The table below lists the effective electron mass and minimum direct gap I have calculated so far for 11 crystals that contain boron, using GLLB-SC in GPAW. For the structures I used geometries previously relaxed with PBEsol. The mean atomic mass column is taken from the formulas and not from any of the runs.

| crystal | mean atomic mass (u) | electron mass (mₑ) | minimum direct gap (eV) |
|---|---|---|---|
| BPO4 (I-4) | 18 | 0.6 | 11.82 |
| AlBO3 (R-3c) | 17 | 1.2 | 10.09 |
| AlB2BiO6 (C2) | 35 | 0.9 | 7.37 |
| GaBO3 (R-3c) | 26 | 0.5 | 6.75 |
| Sr2BIN2 (R-3m) | 57 | 0.4 | 5.56 |
| BAs (zinc blende) | 43 | 0.3 | 3.86 |
| AlBP2 (R3m) | 25 | 0.3 | 2.00 |
| AlBP2 (P3m1) | 25 | 0.3 | 1.71 |
| B2PN (Cm) | 17 | 0.5 | 1.62 |
| GaBP2 (P3m1) | 36 | 0.3 | 1.43 |
| GaBSbP (P3m1) | 58 | 0.3 | 1.28 |

I see a general tendency for a larger minimum direct gap to go with a larger effective electron mass. The trend does not hold for BAs and B2PN. Although the minimum direct gap of BAs is larger (3.86 eV compared with 1.62 eV), its effective electron mass of 0.3 mₑ is smaller than the 0.5 mₑ of B2PN.